Below are the net spin moment per atom and density of states near the Fermi level of 15 films that contain cobalt, all calculated with LDA in CP2K 2026.2. These calculations start from structures that had already been relaxed with PBEsol.

```
crystal        crystal structure                     film  net moment per atom (μB)  DOS within 0.2 eV of the Fermi level (states/eV per atom)
Fe2Co(001)                  Fmmm                   11.9 Å                     2.362                                                      0.776
MnCo2Si(110)             Heusler                    5.9 Å                     1.069                                                      0.856
MnCoGe(11-20)           P6_3/mmc                    4.0 Å                     1.407                                                      0.877
MnCo2Sb(110)             Heusler                    8.4 Å                     1.333                                                      0.624
Co3Se4(001)                 C2/m                   10.6 Å                     0.000                                                      0.929
LaCo2P2(101)              I4/mmm                    3.5 Å                     0.164                                                      0.953
MnAlCo2(110)             Heusler                    4.0 Å                     1.081                                                      1.423
Cr6Co(111)                     –  11 Å, Co at the surface                     0.000                                                      1.208
CaCo2P2(100)              I4/mmm                    5.7 Å                     0.000                                                      0.530
TiCo2Sn(110)             Heusler                    8.5 Å                     0.171                                                      0.782
CaCo2As2(101)             I4/mmm                    3.7 Å                     0.045                                                      0.791
FeCo2(001)                I4/mmm                    5.3 Å                     2.080                                                      1.280
Mn2CoNi(110)              P4/mmm                    4.0 Å                     2.252                                                      1.176
FeCo(100)                   Cmmm                    4.2 Å                     2.323                                                      1.427
CoCu2(001)                I4/mmm                   11.0 Å                     0.563                                                      0.924
```

As far as this table goes, knowing the density of states near the Fermi level tells you little about the net spin moment per atom.